The following table gives calculated values for the outward shift of the neighbours, gap between filled and empty levels and maximum atomic spin moment of 8 point defects in crystals that contain selenium. The calculations were carried out in VASP with r2SCAN.

| crystal | crystal structure | defect | mean outward shift of neighbours (Å) | gap between filled and empty levels (eV) | max. spin moment of an atom (μB) |
|---|---|---|---|---|---|
| GaSe | – | Ga-on-Se antisite, sheet, cell of 36 atoms | 0.152 | 0.00 | 0.17 |
| SnSe | rock salt | Sn-on-Se antisite, cell of 32 atoms | 0.022 | 0.00 | 0.01 |
| MgSe | wurtzite | Mg vacancy, cell of 35 atoms | 0.021 | 0.00 | 0.26 |
| Na3CaYSe4 | P-43m | Ca-on-Y antisite, cell of 36 atoms | 0.150 | 0.00 | 0.08 |
| NaGaSe2 | I4/mcm | Ga vacancy, cell of 31 atoms | 0.003 | 0.00 | 0.40 |
| MgZnSe2 | P3m1 | Zn vacancy (site 3 of 3), cell of 35 atoms | 0.043 | 0.03 | 0.32 |
| Tl3AsSe3 | R3m | As-on-Se antisite, cell of 28 atoms | -0.015 | 0.06 | 0.27 |
| Mg2SeS | R3m | Mg vacancy (next to 1 S and 3 Se), cell of 31 atoms | 0.168 | 0.43 | 0.38 |

The outward shift of the neighbours ranges from -0.015 Å for the As-on-Se antisite in Tl3AsSe3 to 0.168 Å for the Mg vacancy in Mg2SeS. For the crystals listed, maximum atomic spin moment and outward shift of the neighbours appear to be unrelated.